The table lists maximum atomic spin moment and degree of spin polarisation near the Fermi level for 9 crystals that contain chromium, calculated with r2SCAN in VASP 6.6.1. All crystal structures come from a prior relaxation with PBEsol.

```
crystal     structure  max. spin moment of an atom (μB)  degree of spin polarisation (%)
CrNiAs          P-62m                              3.33                                5
Ti3Cr2N5         C2/m                              2.51                               14
Hf2Nb2CrN5     I4/mmm                              2.99                               14
TaCrN2           R-3m                              2.42                               24
CrSb2            Pnnm                              3.16                               33
CrCdTeS          P3m1                              3.62                               36
ZrCrN2           R-3m                              2.38                               76
Cr3Se4           C2/m                              3.50                               98
CrAlFe2       Heusler                              1.53                              100
```

The data show no clear dependence of degree of spin polarisation near the Fermi level on maximum atomic spin moment. For TaCrN2 and ZrCrN2, maximum atomic spin moment is almost the same (2.42 μB, 2.38 μB), while degree of spin polarisation near the Fermi level is clearly not (24 %, 76 %). The maximum atomic spin moment of CrCdTeS, 3.62 μB, is the largest in the table. That of CrAlFe2, 1.53 μB, is the smallest.